Each of the 7 crystals of space group P-3m1 in the table has been treated with r2SCAN in the unnamed code, and the minimum optical phonon frequency, Fermi velocity, volume per atom and maximum zone-centre phonon frequency without LO shift given there are the results of these calculations.

```
crystal  min. optical phonon at Γ (cm⁻¹)  mean Fermi velocity (×10⁵ m/s)  volume per atom (Å³)  max. phonon at Γ, no LO shift (cm⁻¹)
InAg                                32.9                          10.814                 21.21                                   152
PdPtSn2                             90.0                           9.236                 20.23                                   206
ZnNiSn2                            116.8                           9.194                 19.00                                   227
Hf2CO                              129.8                           3.694                 12.18                                   633
TaMoC2                             141.2                           3.979                 11.09                                   647
ZrTaN2                             142.8                           5.107                 11.59                                   482
VWC2                               188.4                           3.441                  9.95                                   691
```

Where the minimum optical phonon frequency is higher, the volume per atom is usually smaller. Counter to this trend, the minimum optical phonon frequency of ZrTaN2 (142.8 cm⁻¹) is higher than that of TaMoC2 (141.2 cm⁻¹), and yet the volume per atom of ZrTaN2 (11.59 Å³) is larger than that of TaMoC2 (11.09 Å³). The largest volume per atom in the table, 21.21 Å³, belongs to InAg, whereas VWC2 has the smallest, 9.95 Å³. Averaged over the 3 crystals that contain carbon, the volume per atom is 11.07 Å³, whereas the others average 18.01 Å³.